Here are 9 crystals of three elements with their minimum direct gaps. None of these numbers were measured. They come from LAK calculations run in VASP. Before these calculations, the structures had been relaxed with r2SCAN+D3(BJ). The mean atomic mass is simply worked out from the chemical formula, not from the calculations.

```json
[
  {"crystal": "Mo4Se5S3", "structure": "Cm", "minimum direct gap (eV)": 1.64, "mean atomic mass (u)": 72.9},
  {"crystal": "BaPbF4", "structure": "P4/nmm", "minimum direct gap (eV)": 4.66, "mean atomic mass (u)": 70.1},
  {"crystal": "Hf2TiS6", "structure": "C2/m", "minimum direct gap (eV)": 0.99, "mean atomic mass (u)": 66.4},
  {"crystal": "SrPbF4", "structure": "P4/nmm", "minimum direct gap (eV)": 4.72, "mean atomic mass (u)": 61.8},
  {"crystal": "Ge3Bi2O9", "structure": "P6_3/m", "minimum direct gap (eV)": 3.76, "mean atomic mass (u)": 55.7},
  {"crystal": "CaPbF4", "structure": "P4/nmm", "minimum direct gap (eV)": 4.73, "mean atomic mass (u)": 53.9},
  {"crystal": "SrPbH4", "structure": "P4/nmm", "minimum direct gap (eV)": 1.31, "mean atomic mass (u)": 49.8},
  {"crystal": "AlB3As4", "structure": "C2/m", "minimum direct gap (eV)": 0.29, "mean atomic mass (u)": 44.9},
  {"crystal": "MgSnO2", "structure": "Imma", "minimum direct gap (eV)": 2.08, "mean atomic mass (u)": 43.8}
]
```

Knowing the mean atomic mass of a crystal in this table tells you little about its minimum direct gap.